**The minimum direct gap, effective electron mass and effective hole mass of crystals of four elements**

The table collects calculated minimum direct gap, effective electron mass and effective hole mass for 13 crystals of four elements. The method was r2SCAN, and the program VASP 6.6.1.

```
crystal	structure	minimum direct gap (eV)	electron mass (mₑ)	hole mass (mₑ)
Cd4TeSe2S	P-42m	0.948	0.100	0.25
Al2In3BN6	P3m1	0.962	0.162	0.46
B8SbAsP6	Amm2	1.347	0.298	0.27
ScGa2InO6	P-3m1	2.919	0.319	2.31
ScCdS2Cl	P2/m	1.647	0.343	0.55
YScGa2O6	P-3m1	3.585	0.375	1.19
ZrSn2Pb3O9	Pmm2	2.754	0.406	0.78
YScGaN3	Pm	1.461	0.407	0.59
CuAgBi2O4	P-6m2	1.576	0.431	1.60
ScAl2BiO6	P-3m1	2.941	0.457	1.33
Ag2GePbO4	P-6m2	1.410	0.536	1.18
LaNbSn2O6	R-3	2.784	0.944	0.69
Li2TiSiO5	P4/nmm	4.135	2.304	1.52
```

Crystals with a larger effective hole mass mostly have a larger minimum direct gap as well. An exception is CuAgBi2O4: its effective hole mass is larger than that of YScGa2O6 (1.60 mₑ against 1.19 mₑ), yet its minimum direct gap is smaller (1.576 eV against 3.585 eV).

The largest effective hole mass in the table belongs to ScGa2InO6, at 2.31 mₑ, and the smallest to Cd4TeSe2S, at 0.25 mₑ. Dividing the table into the 8 crystals that contain oxygen and those that do not gives mean effective hole mass values of 1.32 mₑ and 0.42 mₑ respectively. YScGa2O6 and Ag2GePbO4 have nearly the same effective hole mass (1.19 mₑ and 1.18 mₑ), but clearly different minimum direct gap (3.585 eV and 1.410 eV).